# The mean nearest-neighbour distance, density and formation energy of crystals of space group Cmcm

We calculated the mean nearest-neighbour distance, density and formation energy of 16 crystals of space group Cmcm with PET-OMat-S in UPET, and the results are listed below.

```
crystal     mean nearest-neighbour distance (Å)  density (g/cm³)  formation energy (eV/atom)
Pt3SiGe                                   2.503            14.30                     −0.5641
NiAgAu2Sn2                                2.739            11.06                     −0.0966
LaPt                                      3.048            10.87                     −1.1818
FeNi6Pt                                   2.499            10.80                     −0.0707
HfSi2                                     2.575             7.91                     −0.5512
Pb3Te2S                                   3.065             7.67                     −0.4235
LaGa2Co                                   2.623             7.05                     −0.4872
Na2AuSb                                   2.941             5.72                     −0.4661
ZrAl                                      2.769             4.97                     −0.4677
Li2AgSb                                   2.785             4.87                     −0.4177
CaAg                                      3.046             4.49                     −0.3419
K4Bi3                                     3.434             4.21                     −0.3408
Sc2AlN3                                   2.097             4.13                     −1.6262
LaSi6                                     2.497             3.89                     −0.1471
K2PdAs2                                   2.847             3.79                     −0.4925
Na2CuP                                    2.597             2.94                     −0.3890
```

The formation energy ranges from −1.6262 eV/atom for Sc2AlN3 up to −0.0707 eV/atom for FeNi6Pt. The density does not follow the formation energy in any obvious way across this set of crystals.